The minimum direct gaps shown here were obtained from WC calculations in GPAW 26.7.0 for 16 crystals that contain indium. Before these calculations, all structures had been relaxed with PBE. No calculation was needed for the mean atomic mass, as it was obtained from the formula of each crystal.

| crystal | mean atomic mass (u) | minimum direct gap (eV) |
|---|---|---|
| YInN2 (R-3m) | 57.9 | 1.660 |
| NbInC2 (P6_3mc) | 57.9 | 0.920 |
| InAlN2 (R-3m) | 42.5 | 2.058 |
| Al2InSbAs2 (Cm) | 73.4 | 0.515 |
| InAlN2 (P3m1) | 42.5 | 0.270 |
| YAl2InN4 (Cm) | 39.2 | 1.730 |
| InS (Pnnm) | 73.4 | 1.620 |
| In2SiGeO7 (Cm) | 40.2 | 2.101 |
| AlInO3 (Cc) | 38.0 | 2.188 |
| AlInO3 (R-3c) | 38.0 | 1.921 |
| ScAlIn2O6 (R3) | 39.8 | 2.631 |
| YAlInN3 (Imm2) | 45.5 | 1.178 |
| AlIn2P3 (I-4m2) | 58.3 | 1.031 |
| AlInP2 (R3m) | 50.9 | 1.321 |
| AlGaInP3 (P3m1) | 50.7 | 0.922 |
| In2CdTe4 (I-4) | 121.8 | 0.759 |

I found that a higher mean atomic mass usually went together with a smaller minimum direct gap. This did not hold for InS and InAlN2 (P3m1). The mean atomic mass of InS was higher, 73.4 u against 42.5 u, yet its minimum direct gap was larger, 1.620 eV against 0.270 eV. Splitting the table into the 4 crystals that contain oxygen and the rest gave a mean minimum direct gap of 2.210 eV for the first group and 1.165 eV for the second. The largest minimum direct gap in the table was found for ScAlIn2O6, at 2.631 eV, while the smallest minimum direct gap was that of InAlN2 (P3m1), at 0.270 eV.

Whether each of these crystals can be made was not shown by these calculations, and a few of them exist only on paper.